**Sheets that contain silicon: computed band gap and electron affinity**

Collected here are the band gap and electron affinity of 9 sheets that contain silicon, as obtained from PBE calculations in GPAW.

| crystal | band gap (eV) | electron affinity (eV) |
|---|---|---|
| SiGeSn2S8 | 0.78 | 5.69 |
| CrSiTeS2 | 0.93 | 4.57 |
| SiGe5P6 | 1.56 | 4.17 |
| SiAs | 1.71 | 3.70 |
| Si2GeP3 | 1.77 | 4.03 |
| SiP | 1.90 | 3.95 |
| GeSiC2 | 2.29 | 2.64 |
| SiS2 | 3.41 | 3.19 |
| ZnSiCl6 | 3.80 | 3.54 |

In most cases, a crystal with a larger band gap has a smaller electron affinity. Against this trend, ZnSiCl6 has a larger band gap than GeSiC2 (3.80 eV and 2.29 eV), but an electron affinity that is larger, 3.54 eV as opposed to 2.64 eV. Averaged over the 3 crystals that contain sulfur, the electron affinity is 4.48 eV. For the remaining crystals the mean is 3.67 eV. Of all the entries, SiGeSn2S8 reaches the largest electron affinity and GeSiC2 the smallest electron affinity, at 5.69 eV and 2.64 eV respectively.